## Overview of the calculated minimum direct gaps of crystals of three elements

Listed below are the minimum direct gaps of 15 crystals of three elements, as calculated with HSE03 using VASP 6.6.1. Prior to these calculations, all structures had been relaxed with PBEsol. The mean atomic mass is given for reference and is derived from the chemical formula alone.

```
crystal          structure  mean atomic mass (u)  minimum direct gap (eV)
AgBiSe2               R-3m                   119                      1.1
GaInAs2               P3m1                    84                      0.3
SnPbO3                P4mm                    75                      3.6
LaLuO3                Pnma                    72                      6.2
Ga3As2P               Imm2                    65                      1.7
SrHfO3    cubic perovskite                    63                      5.4
Lu2Ti2O7             Fd-3m                    51                      4.0
HfTiO4              P2_1/m                    48                      5.0
BaTiO3                Amm2                    47                      3.7
CeGeO4              I4_1/a                    46                      3.1
TiNiSi        half-Heusler                    45                      1.6
Sc2GaN3              P-6m2                    34                      1.8
ScAlN2                C2/m                    25                      2.6
VPO5                  P4/n                    23                      3.4
ScAl3O6                R-3                    22                      6.9
```

When the crystals are compared by minimum direct gap, no consistent trend in the mean atomic mass is observed. Among the crystals in the table, 9 contain oxygen. Their mean minimum direct gap is 4.6 eV, while that of the others is 1.5 eV. The minimum direct gap ranges from 0.3 eV for GaInAs2 to 6.9 eV for ScAl3O6.